Using UPET 0.3.1 with PET-OMat-S, mean nearest-neighbour distance and density were computed for 18 crystals of space group P-3m1, and these values make up the table below. Unlike the other columns, the mean atomic mass comes from the chemical formula, not from the calculations.

| crystal | mean nearest-neighbour distance (Å) | mean atomic mass (u) | density (g/cm³) |
|---|---|---|---|
| La3Zn2Tl | 3.29 | 125.3 | 7.3 |
| IrRu3 | 2.66 | 123.9 | 14.7 |
| Cd3Te2Se | 2.98 | 111.9 | 6.9 |
| CaAl2Pb2 | 2.95 | 101.7 | 5.9 |
| SrZn2Sb2 | 2.86 | 92.4 | 5.5 |
| CoPd | 2.53 | 82.7 | 10.3 |
| ZnCu5 | 2.56 | 63.9 | 8.7 |
| Rb2PtF6 | 2.21 | 53.3 | 5.0 |
| AlCo3 | 2.48 | 50.9 | 7.3 |
| CoPd2Si6 | 2.40 | 48.9 | 5.4 |
| InBP2 | 2.34 | 46.9 | 4.3 |
| TiCuS2 | 2.49 | 43.9 | 4.7 |
| CaMn2P2 | 2.40 | 42.4 | 4.1 |
| Fe2N | 1.94 | 41.9 | 7.3 |
| TiCrS2 | 2.47 | 41.0 | 4.5 |
| NbV2N3 | 2.09 | 39.5 | 6.9 |
| Co2NiSi6 | 2.30 | 38.3 | 4.9 |
| YAl2N3 | 2.15 | 30.8 | 4.9 |

At the top of the range stands La3Zn2Tl, with a mean nearest-neighbour distance of 3.29 Å. At the bottom stands Fe2N, with 1.94 Å. If the rows are compared pairwise, the one with the larger mean nearest-neighbour distance usually also has the higher mean atomic mass. TiCrS2 runs against this trend. Its mean nearest-neighbour distance is larger than that of Rb2PtF6 (2.47 Å against 2.21 Å), yet its mean atomic mass is lower (41.0 u against 53.3 u). Likewise, compare Co2NiSi6 with Fe2N. The mean nearest-neighbour distance of Co2NiSi6 is larger (2.30 Å versus 1.94 Å), and still its mean atomic mass of 38.3 u is lower than that of Fe2N, which is 41.9 u. Both CoPd and TiCuS2 have close values of mean nearest-neighbour distance (2.53 Å and 2.49 Å), yet CoPd has a mean atomic mass of 82.7 u and TiCuS2 one of 43.9 u.